The formation energy, density and volume per atom of 8 crystals of two elements were calculated with WC, using SIESTA, and are given in the table.

| crystal | structure | formation energy (eV/atom) | density (g/cm³) | volume per atom (Å³) |
|---|---|---|---|---|
| Ca2Pb | antifluorite | -0.5615 | 4.5 | 35.5 |
| Ta2S5 | I4/mmm | -0.5375 | 3.7 | 33.5 |
| GeSn | wurtzite | 0.0404 | 5.4 | 29.2 |
| HgS | wurtzite | -0.3099 | 7.5 | 25.8 |
| Ga2S3 | Cc | -0.7913 | 3.7 | 21.2 |
| Pd2Pt | Cmmm | -0.0227 | 15.3 | 14.7 |
| PdSi | Pnma | -0.5759 | 7.6 | 14.7 |
| NiCu | P4/nmm | 0.0235 | 9.4 | 10.8 |

A larger volume per atom generally goes with a lower density here, though not in every case. Compare GeSn and Ga2S3. GeSn has a larger volume per atom (29.2 Å³ vs 21.2 Å³), but its density is higher: 5.4 g/cm³ vs 3.7 g/cm³. GeSn is denser than Ga2S3 despite its larger volume per atom. Its atoms are heavier on average: 95.7 u against 47.1 u. The 3 crystals that contain sulfur have a mean density of 5.0 g/cm³, the rest 8.4 g/cm³.